### Point defects in crystals that contain copper and their density of states near the Fermi level and defect formation energy

This section reports the density of states near the Fermi level and defect formation energy of 10 point defects in crystals that contain copper. The values were computed at the PBEsol level using Quantum ESPRESSO 7.5.

```
crystal	crystal structure	defect	DOS within 0.4 eV of the Fermi level (states/eV per atom)	defect formation energy (eV)
Ti2AlCu	P4/mmm	H interstitial, cell of 33 atoms	0.90	-0.43
ZnCuO2	P3m1	Li interstitial, cell of 37 atoms	0.58	-1.99
CuO	P4_2/mmc	O vacancy, +1.5% biaxial strain in the (001) plane, cell of 31 atoms	0.57	0.91
Ta2AlCu	Pmmm	O interstitial, cell of 33 atoms	0.51	-1.93
Cu6SeS5	P3m1	S vacancy (site 2 of 5), cell of 35 atoms	0.37	1.77
ZnCu6Ge	P-6m2	Zn-on-Cu antisite (site 2 of 2), cell of 24 atoms	0.30	0.00
AlCu	P4/mmm	Al vacancy, +1.5% biaxial strain in the (001) plane, cell of 31 atoms	0.28	0.23
ZnCu2	I4/mmm	O interstitial, cell of 28 atoms	0.27	0.11
SrCaCu2O4	P4/mmm	O vacancy, cell of 31 atoms	0.18	2.47
Ba2CuHgO4	P4/mmm	O vacancy (5-fold site), cell of 31 atoms	0.11	2.30
```

The defect formation energy ranges from -1.99 eV for the Li interstitial in ZnCuO2 to 2.47 eV for the O vacancy in SrCaCu2O4. A higher defect formation energy usually goes together with a lower density of states near the Fermi level in this table. The O vacancy in CuO and the Zn-on-Cu antisite in ZnCu6Ge run against this tendency. The O vacancy in CuO has the higher defect formation energy (0.91 eV against 0.00 eV), yet its density of states near the Fermi level is higher (0.57 states/eV per atom against 0.30 states/eV per atom). The 3 crystals that contain aluminium have a mean defect formation energy of -0.71 eV. For the others, the mean is 0.80 eV.

Each defect is neutral. The atoms added or removed are exchanged with the pure elements, and the energies refer to this.